## Results for crystals of space group Cm: longitudinal speed of sound and Poisson's ratio

The table lists the longitudinal speed of sound and Poisson's ratio of 10 crystals of space group Cm, calculated with PET-OMAD-S in UPET 0.3.1. Unlike the other columns, the mean atomic mass comes directly from the formula, not from the calculations.

| crystal | longitudinal speed of sound (km/s) | mean atomic mass (u) | Poisson's ratio |
|---|---|---|---|
| LiSiGeN3 | 8.240 | 25 | 0.210 |
| TaNbWMoAs8 | 5.142 | 96 | 0.258 |
| Ga6Sb5As | 3.963 | 92 | 0.265 |
| Si4GeSnPbC5 | 6.560 | 48 | 0.267 |
| Ga3InAsN3 | 5.063 | 55 | 0.294 |
| Y2ScAl8InN12 | 8.157 | 30 | 0.299 |
| Cu2HgSnTeSeS2 | 3.698 | 90 | 0.359 |
| Mg4TeSe3 | 4.175 | 58 | 0.368 |
| Cd2SeS | 3.790 | 84 | 0.372 |
| Al2B3P4N | 7.392 | 22 | 0.381 |

Of all entries, LiSiGeN3 has the highest longitudinal speed of sound, 8.240 km/s, and Cu2HgSnTeSeS2 the lowest, 3.698 km/s. Most crystals with a higher mean atomic mass show a lower longitudinal speed of sound, although the pattern is not strict. The tendency does not hold for TaNbWMoAs8 and Cd2SeS. With 96 u against 84 u, TaNbWMoAs8 leads in mean atomic mass, while its longitudinal speed of sound of 5.142 km/s is higher than the 3.790 km/s of Cd2SeS. The mean longitudinal speed of sound is 7.213 km/s among the 4 crystals that contain nitrogen and 4.555 km/s among the others.